For 7 films that contain tantalum, I calculated the electron affinity and mean nearest-neighbour distance with LDA as implemented in VASP 6.6.1. The results are collected in the following table.

\begin{tabular}{lrrrr}
\hline
crystal & crystal structure & film & electron affinity (eV) & mean nearest-neighbour distance (Å) \\
\hline
TaAlO4(100) & I-4m2 & 3.8 Å & 3.85 & 1.84 \\
TaNbO5(100) & Pmn2\_1 & 7.6 Å & 4.42 & 1.87 \\
ScTaO4(001) & P2/c & 10.1 Å & 3.79 & 1.92 \\
Ta2O5(010) & Cmmm & 19.3 Å & 5.05 & 1.92 \\
TaNO(001) & P2\_1/c & 7.6 Å & 5.44 & 1.95 \\
TaC(110) & zinc blende & 6.7 Å & 4.44 & 2.01 \\
TaSeN(010) & P2\_1/c & 8.6 Å & 6.04 & 2.17 \\
\hline
\end{tabular}

There is a general tendency for the mean nearest-neighbour distance to be larger when the electron affinity is larger. The tendency does not hold for TaNbO5(100) and ScTaO4(001). The electron affinity of TaNbO5(100) is larger (4.42 eV, against 3.79 eV for ScTaO4(001)). Its mean nearest-neighbour distance is smaller (1.87 Å, against 1.92 Å). The mean nearest-neighbour distance ranges from 1.84 Å for TaAlO4(100) to 2.17 Å for TaSeN(010).